The electron–phonon coupling constant, maximum zone-centre phonon frequency without LO shift and c-axis phonon-limited resistivity at 300 K given here for 6 crystals of space group I4_1md came from PBEsol calculations run in the unnamed code.

| crystal | electron–phonon coupling λ | max. phonon at Γ, no LO shift (cm⁻¹) | c-axis phonon-limited resistivity at 300 K (μΩ cm) |
|---|---|---|---|
| TiMoN | 1.0 | 638 | 170.3 |
| TiMoC | 0.5 | 713 | 100.9 |
| ZrNbCN | 0.9 | 634 | 62.7 |
| TiWN | 0.5 | 650 | 54.2 |
| TiNbCN | 0.6 | 667 | 39.0 |
| WMoC | 0.5 | 743 | 24.1 |

In most pairs of crystals, the one with the higher maximum zone-centre phonon frequency without LO shift had the smaller electron–phonon coupling constant. TiMoN and ZrNbCN did not fit this. The maximum zone-centre phonon frequency without LO shift of TiMoN was higher (638 cm⁻¹ against 634 cm⁻¹), but its electron–phonon coupling constant, 1.0, was larger than the 0.9 of ZrNbCN. The 3 crystals that contain molybdenum averaged 698 cm⁻¹ in maximum zone-centre phonon frequency without LO shift, while all other crystals averaged 650 cm⁻¹. At the two ends of the range of maximum zone-centre phonon frequency without LO shift stood WMoC with 743 cm⁻¹ and ZrNbCN with 634 cm⁻¹.